Below are the mean nearest-neighbour distance and lattice parameter c of 9 crystals of space group P4/nmm that contain copper. All values were calculated at the LDA level with SIESTA 5.4.2.

```
crystal  mean nearest-neighbour distance (Å)  c (Å)
NaCuTe                                  2.79  6.914
NaCuSe                                  2.63  6.694
CuI                                     2.63  6.249
CuW                                     2.54  5.449
TiCu                                    2.53  5.805
CuMo                                    2.53  5.436
NaCuS                                   2.52  6.471
AlCu                                    2.47  5.135
CuSnO2                                  2.00  7.576
```

- AlCu shows the smallest lattice parameter c (5.135 Å), and CuSnO2 the largest (7.576 Å).
- Within this table, knowing the lattice parameter c of a crystal tells one little about its mean nearest-neighbour distance.
- For NaCuS 6.471 Å, NaCuSe 6.694 Å, NaCuTe 6.914 Å, with one element exchanged down the periodic table, the lattice parameter c increases monotonically.
- A mean lattice parameter c of 6.693 Å is found for the 3 crystals that contain sodium, compared with 5.942 Å for the remainder.